The table lists the outward shift of the neighbours, maximum shift of a host atom and defect formation energy of 16 point defects in crystals that contain hydrogen. We calculate all values with MACE-MPA-0+D3(BJ) in MACE.

| crystal | crystal structure | defect | mean outward shift of neighbours (Å) | max. shift of a host atom (Å) | defect formation energy (eV) |
|---|---|---|---|---|---|
| MgH2 | Pbcn | H vacancy, cell of 23 atoms | 0.01 | 0.05 | 1.215 |
| LiHO | – | Li vacancy, sheet, cell of 23 atoms | 0.15 | 0.29 | 4.269 |
| Si3H | – | H vacancy, sheet, cell of 31 atoms | -0.15 | 0.15 | 0.902 |
| Al5HO8 | P6_3mc | O vacancy (site 2 of 4), cell of 27 atoms | -0.04 | 0.23 | 8.024 |
| NaBH8O7 | P-1 | O vacancy (site 5 of 7), cell of 33 atoms | -1.15 | 1.18 | 3.953 |
| CdGeH2O4 | Pm | Cd vacancy, cell of 31 atoms | -0.11 | 0.46 | 3.939 |
| LiH | R-3m | Li vacancy, −2.4% biaxial strain in the (111) plane, cell of 53 atoms | 0.11 | 0.11 | 0.464 |
| KPH2SO3 | Cm | H vacancy, cell of 31 atoms | 0.19 | 0.31 | 1.574 |
| ZnCdH4O4 | P2/m | O vacancy (3-fold site), cell of 29 atoms | -0.92 | 1.04 | 3.628 |
| LiH2N | I-4 | Li vacancy (4-fold site), cell of 31 atoms | 0.13 | 0.41 | 2.236 |
| Mg3H4O5 | P-3m1 | H vacancy (site 1 of 2), cell of 47 atoms | -0.21 | 0.54 | 2.192 |
| CdH2O2 | P-3m1 | H vacancy, cell of 29 atoms | -0.20 | 0.55 | 2.294 |
| ZnH4SeN2 | P2_1 | Zn-on-Se antisite, cell of 32 atoms | 0.09 | 0.49 | 3.144 |
| Mg4H2O5 | P-3m1 | O vacancy (site 3 of 3), cell of 43 atoms | 0.02 | 0.02 | 7.827 |
| LiH2BrO | Cmcm | Li vacancy (2-fold site), cell of 39 atoms | 0.14 | 0.15 | 4.035 |
| BaP2H4O4 | Ccce | Ba vacancy, cell of 43 atoms | 0.38 | 0.62 | 7.842 |

For this set of crystals, knowing the maximum shift of a host atom tells us little about the defect formation energy. Taking the 11 crystals that contain oxygen as one group, we obtain a mean defect formation energy of 4.507 eV. The other crystals give 1.592 eV.

Each defect is neutral, and its energy refers to exchange of atoms with the pure elements.